## Exercise: maximum zone-centre phonon frequency without LO shift and electronic permittivity of crystals of three elements

The maximum zone-centre phonon frequency without LO shift and electronic permittivity of 9 crystals of three elements are given below. These values come from calculations with PBE+D3(BJ) in Quantum ESPRESSO 7.5.

```
crystal          max. phonon at Γ, no LO shift (cm⁻¹)  electronic relative permittivity
AlHO2 (Cmc2_1)                                3107.17                              2.93
LiInBr4 (Cmmm)                                 298.49                              4.45
AlOF (Pmmn)                                    819.76                              2.47
NaHO (P2_1/m)                                 3777.92                              2.43
LiHO (P4/nmm)                                 3768.46                              2.34
AlPS4 (P-42c)                                  588.52                              4.66
Mg2CdCl6 (C2/m)                                349.71                              3.11
CdHgCl4 (C2/m)                                 216.68                              3.86
AlPS4 (I222)                                   582.41                              4.44
```

Look at the column for the maximum zone-centre phonon frequency without LO shift. Its largest entry, 3777.92 cm⁻¹, is that of NaHO. Its smallest entry, 216.68 cm⁻¹, is that of CdHgCl4. There is a general trend between the electronic permittivity and the maximum zone-centre phonon frequency without LO shift. It is not strict, but a higher electronic permittivity mostly means a lower maximum zone-centre phonon frequency without LO shift. An example against the trend is AlPS4 (P-42c) compared with CdHgCl4. With 4.66 against 3.86, AlPS4 (P-42c) has the higher electronic permittivity. Its maximum zone-centre phonon frequency without LO shift, however, is higher: 588.52 cm⁻¹ against 216.68 cm⁻¹. For AlOF and NaHO, the electronic permittivity is almost the same, at 2.47 and 2.43. The maximum zone-centre phonon frequency without LO shift is clearly different. It is 819.76 cm⁻¹ for AlOF and 3777.92 cm⁻¹ for NaHO.